This file holds maximum shift of a host atom and density of states near the Fermi level for 20 point defects in crystals that contain niobium. The values come from PBE calculations run in VASP.

```
crystal     crystal structure                                                    defect  max. shift of a host atom (Å)  DOS within 0.4 eV of the Fermi level (states/eV per atom)
NbCo2             cubic Laves                       Nb-on-Co antisite, cell of 24 atoms                          0.115                                                      1.451
TiNbCo4                 F-43m                       Ti-on-Co antisite, cell of 24 atoms                          0.103                                                      1.439
ZrNbFe4                 F-43m                       Zr-on-Fe antisite, cell of 24 atoms                          0.112                                                      1.168
NbRu3O8                  Cmmm                Ru vacancy (site 2 of 2), cell of 23 atoms                          0.218                                                      0.661
Nb5Si3               P6_3/mcm               Nb vacancy (15-fold site), cell of 31 atoms                          0.177                                                      0.640
TiNbN2                  P-6m2                       Nb-on-Ti antisite, cell of 36 atoms                          0.017                                                      0.428
Nb2GaC               P6_3/mmc                              Nb vacancy, cell of 31 atoms                          0.103                                                      0.415
HfNb3Al2C2               P3m1      Al vacancy (next to 6 Al and 6 Nb), cell of 31 atoms                          0.077                                                      0.406
Nb2AlC               P6_3/mmc                          C interstitial, cell of 33 atoms                          0.179                                                      0.383
TaNbWP3                  P3m1                               W vacancy, cell of 23 atoms                          0.061                                                      0.381
NbC                 rock salt                          C interstitial, cell of 33 atoms                          0.525                                                      0.350
HfNb2VC4                  R3m                Nb vacancy (site 1 of 2), cell of 31 atoms                          0.101                                                      0.343
Zr3NbC4                  R-3m                Zr vacancy (site 1 of 2), cell of 31 atoms                          0.088                                                      0.283
NbMoN2               P6_3/mmc                          H interstitial, cell of 33 atoms                          0.103                                                      0.282
HfTa2NbC4                Cmmm                              Hf vacancy, cell of 31 atoms                          0.095                                                      0.282
BaSrNb2O6               Fm-3m                         Ba interstitial, cell of 31 atoms                          1.906                                                      0.274
Ta2NbN3                Pmc2_1                          B interstitial, cell of 25 atoms                          0.282                                                      0.243
TaNbN2                     Cm                Ta vacancy (site 1 of 2), cell of 23 atoms                          0.165                                                      0.231
NbW2CN2                  P3m1  C-on-N antisite (next to 3 Nb and 3 W), cell of 24 atoms                          0.011                                                      0.229
Ta5NbN6                    Cm                          N interstitial, cell of 25 atoms                          0.092                                                      0.101
```

The Ba interstitial in BaSrNb2O6 has the largest maximum shift of a host atom in the table, 1.906 Å. The C-on-N antisite in NbW2CN2 has the smallest maximum shift of a host atom, 0.011 Å. The maximum shift of a host atom does not follow the density of states near the Fermi level in any clear way in these data.